Using VASP with HSEsol, the band gaps were calculated for 17 crystals that contain aluminium, and the table below gives the values. Before these calculations, all structures were relaxed with r2SCAN. The mean atomic mass in the table is not a result of the calculations but follows from the formula.

| crystal | band gap (eV) | mean atomic mass (u) |
|---|---|---|
| AlGa3Sb3N (Pmm2) | 0.000 | 76.93 |
| AlSb (wurtzite) | 1.554 | 74.37 |
| AlInAs2 (P3m1) | 1.261 | 72.91 |
| AlGaIn2AsP3 (Cm) | 1.600 | 61.77 |
| Ba2TaAlO6 (Fm-3m) | 5.043 | 57.86 |
| Al2SbP (Pm) | 1.254 | 51.67 |
| AlGa2SbP4 (Amm2) | 0.000 | 51.51 |
| AlAs (zinc blende) | 2.042 | 50.95 |
| Al6SbAs2P3 (Pm) | 1.231 | 43.87 |
| AlGaIn2O6 (Cm) | 3.355 | 42.23 |
| AlGa6InN8 (Cm) | 2.688 | 42.01 |
| AlCuS2 (Pmn2_1) | 1.228 | 38.66 |
| LaTiAl2O6 (P-3m1) | 0.000 | 33.67 |
| Sc3AlGaN5 (Cm) | 1.864 | 30.16 |
| Sc3Zn2AlO8 (R-3m) | 4.931 | 30.04 |
| Al2B3P5 (R3m) | 0.885 | 24.13 |
| Al4PN3 (Pm-3m) | 1.625 | 22.62 |

Close in mean atomic mass (51.51 u and 50.95 u), the crystals AlGa2SbP4 and AlAs are far apart in band gap, at 0.000 eV and 2.042 eV. Here, mean atomic mass and band gap vary without any clear connection between them. The 4 crystals that contain oxygen have a mean band gap of 3.332 eV, the others one of 1.326 eV.